### Computed minimum optical phonon frequency and band gap for a set of crystals that contain phosphorus

For 8 crystals that contain phosphorus, the table gives the minimum optical phonon frequency and band gap as calculated with LDA. The calculations were run in SIESTA 5.4.2.

```
crystal,min. optical phonon at Γ (cm⁻¹),band gap (eV)
NbP (I4_1md),188,0.00
Sr2InPO6 (Fm-3m),-110,1.51
MgAgP (P-62m),71,0.00
InBPN (P3m1),129,0.00
MgCuP (Pnma),85,0.00
AlGaSbP (P3m1),62,0.32
Ga3As2P (P3m1),56,0.88
CaLiAlP2 (Pmmm),61,0.00
```

- The highest minimum optical phonon frequency in the table belongs to NbP (188 cm⁻¹), and the lowest to Sr2InPO6 (-110 cm⁻¹).
- As a general tendency, the minimum optical phonon frequency and the band gap move in opposite directions: crystals whose minimum optical phonon frequency is higher usually have a smaller band gap.
- This does not hold for AlGaSbP and CaLiAlP2. Although AlGaSbP has the higher minimum optical phonon frequency of the two (62 cm⁻¹ against 61 cm⁻¹), its band gap is larger, at 0.32 eV against 0.00 eV.

As is usual for LDA, the calculated band gaps are expected to be smaller than measured ones. Negative entries in the phonon frequency table represent imaginary frequencies. Where such a value appears, the structure is not stable in the form given.